### Calculated distance to the site's neighbours and change in volume per atom of point defects in crystals that contain titanium

Using the unnamed code with r2SCAN+SOC, distance to the site's neighbours and change in volume per atom were computed for 10 point defects in crystals that contain titanium, and these values make up the table below.

<table>
<tr><th>crystal</th><th>crystal structure</th><th>defect</th><th>mean distance to neighbours (Å)</th><th>change in volume (%)</th></tr>
<tr><td>TiSnPb2O6</td><td>P4mm</td><td>Y-doped, cell of 40 atoms</td><td>2.26</td><td>4.15</td></tr>
<tr><td>Ti3WSi8</td><td>Amm2</td><td>In-doped, cell of 36 atoms</td><td>2.64</td><td>1.67</td></tr>
<tr><td>TiAlCu2</td><td>Heusler</td><td>Sn-doped, cell of 32 atoms</td><td>2.69</td><td>1.55</td></tr>
<tr><td>Ti2AlC</td><td>P6_3/mmc</td><td>Hf-doped, cell of 32 atoms</td><td>2.20</td><td>1.28</td></tr>
<tr><td>TiFe4Si3</td><td>P4/mmm</td><td>N-doped, cell of 32 atoms</td><td>2.33</td><td>1.03</td></tr>
<tr><td>TiS</td><td>NiAs type</td><td>6.25% Se</td><td>2.55</td><td>0.99</td></tr>
<tr><td>Ti5Si3</td><td>P6_3/mcm</td><td>Hf-doped, cell of 48 atoms</td><td>2.67</td><td>0.89</td></tr>
<tr><td>Ti10Ga6C</td><td>P-31m</td><td>5% Ta</td><td>2.69</td><td>0.22</td></tr>
<tr><td>Ti2SbP</td><td>P6_3/mmc</td><td>Sn-doped, cell of 32 atoms</td><td>2.84</td><td>0.06</td></tr>
<tr><td>Ti3Au</td><td>Pm-3n</td><td>25% Ni</td><td>2.77</td><td>-2.21</td></tr>
</table>

Change in volume per atom and distance to the site's neighbours tend to move in opposite directions here, a larger change in volume per atom mostly coming with a smaller distance to the site's neighbours. Against the tendency, Sn-doped TiAlCu2 combines a larger change in volume per atom than TiS with 6.25% Se (1.55 % against 0.99 %) with a distance to the site's neighbours that is larger (2.69 Å against 2.55 Å). At the top of the range stands Sn-doped Ti2SbP, with a distance to the site's neighbours of 2.84 Å. At the bottom stands Hf-doped Ti2AlC, with 2.20 Å.